We ran EAM calculations in LAMMPS 22 Jul 2025 for 14 point defects in crystals that contain silver. The table shows the resulting distance to the site's neighbours and change in volume per atom.

| crystal | crystal structure | defect | mean distance to neighbours (Å) | change in volume (%) |
|---|---|---|---|---|
| Al4Ag | P-6m2 | 25% Pb | 3.39 | 5.6 |
| Cu3Ag | P4/mmm | 8.33% Au, −2% biaxial strain in the (001) plane | 2.70 | 2.1 |
| CuAgPt | P3m1 | 25% Au | 2.75 | 2.0 |
| Al5Ag | P2/m | Ti-doped, cell of 36 atoms | 2.88 | 0.4 |
| Ta2Al5Ag | P4/mmm | Cu-doped, cell of 32 atoms | 2.82 | 0.1 |
| Al3Cu4Ag3 | P3m1 | 25% Pt | 2.74 | 0.1 |
| Al3Ag | C2/m | Au-doped, cell of 36 atoms | 2.86 | 0.1 |
| TiAg | P4/nmm | Ta-doped, cell of 32 atoms | 2.91 | 0.0 |
| AgAuPd2 | P2/m | Pt-doped, cell of 32 atoms | 2.80 | -0.1 |
| AgAu7 | Fm-3m | Pd-doped, cell of 32 atoms | 2.86 | -0.4 |
| Al4Ag3 | I4/mmm | Cu-doped, cell of 35 atoms | 2.84 | -0.8 |
| Al6Ag | C2/m | Cu-doped, cell of 28 atoms | 2.82 | -1.0 |
| AgPt | WC type | 12.5% Ni | 2.77 | -1.2 |
| Ag | C2/m | 12.5% Pt | 2.85 | -3.8 |

Ag with 12.5% Pt has the smallest change in volume per atom of all entries. Al4Ag with 25% Pb has the largest change in volume per atom. The change in volume per atom does not tell you much about the distance to the site's neighbours here. We see no clear trend.